Using UPET 0.3.1 with PET-OMat-S, maximum shift of a host atom and defect formation energy were computed for 11 selenium interstitials, and these values make up the table below.

```json
[
  {"crystal": "MgZn5Te3Se3", "crystal structure": "P3m1", "defect": "Se interstitial, cell of 37 atoms", "max. shift of a host atom (Å)": 1.10, "defect formation energy (eV)": 0.91},
  {"crystal": "Sn3TeSeS", "crystal structure": "P3m1", "defect": "Se interstitial, cell of 25 atoms", "max. shift of a host atom (Å)": 1.11, "defect formation energy (eV)": 1.70},
  {"crystal": "MnSe", "crystal structure": "Immm", "defect": "Se interstitial, +2% biaxial strain in the (11-20) plane, cell of 37 atoms", "max. shift of a host atom (Å)": 1.14, "defect formation energy (eV)": 1.86},
  {"crystal": "Pb2SeS", "crystal structure": "R-3m", "defect": "Se interstitial, cell of 29 atoms", "max. shift of a host atom (Å)": 1.14, "defect formation energy (eV)": 1.53},
  {"crystal": "Sn2TeSe", "crystal structure": "R-3m", "defect": "Se interstitial, cell of 29 atoms", "max. shift of a host atom (Å)": 1.16, "defect formation energy (eV)": 1.33},
  {"crystal": "Sr2ZrCu2Se5", "crystal structure": "C2/m", "defect": "Se interstitial, cell of 31 atoms", "max. shift of a host atom (Å)": 1.24, "defect formation energy (eV)": 1.32},
  {"crystal": "CuGeAsSe", "crystal structure": "R3m", "defect": "Se interstitial, cell of 29 atoms", "max. shift of a host atom (Å)": 1.25, "defect formation energy (eV)": 1.59},
  {"crystal": "Cr2CdSe4", "crystal structure": "spinel", "defect": "Se interstitial, cell of 29 atoms", "max. shift of a host atom (Å)": 1.25, "defect formation energy (eV)": 1.66},
  {"crystal": "Zn3Te2Se", "crystal structure": "P3m1", "defect": "Se interstitial, cell of 25 atoms", "max. shift of a host atom (Å)": 1.39, "defect formation energy (eV)": 1.58},
  {"crystal": "Zn3HgSeS3", "crystal structure": "P3m1", "defect": "Se interstitial, cell of 33 atoms", "max. shift of a host atom (Å)": 1.41, "defect formation energy (eV)": 1.97},
  {"crystal": "Sc2ZrAs2Se2", "crystal structure": "Pmmm", "defect": "Se interstitial, cell of 29 atoms", "max. shift of a host atom (Å)": 1.42, "defect formation energy (eV)": 0.14}
]
```

The defect formation energy ranges from 0.14 eV for the Se interstitial in Sc2ZrAs2Se2 up to 1.97 eV for the Se interstitial in Zn3HgSeS3. Within this table, maximum shift of a host atom and defect formation energy show no clear relation. Similar maximum shift of a host atom does not guarantee similar defect formation energy, as the Se interstitial in Zn3HgSeS3 (1.41 Å, 1.97 eV) and the Se interstitial in Sc2ZrAs2Se2 (1.42 Å, 0.14 eV) show.

For these neutral defects, the energies correspond to exchanging atoms with the pure elements.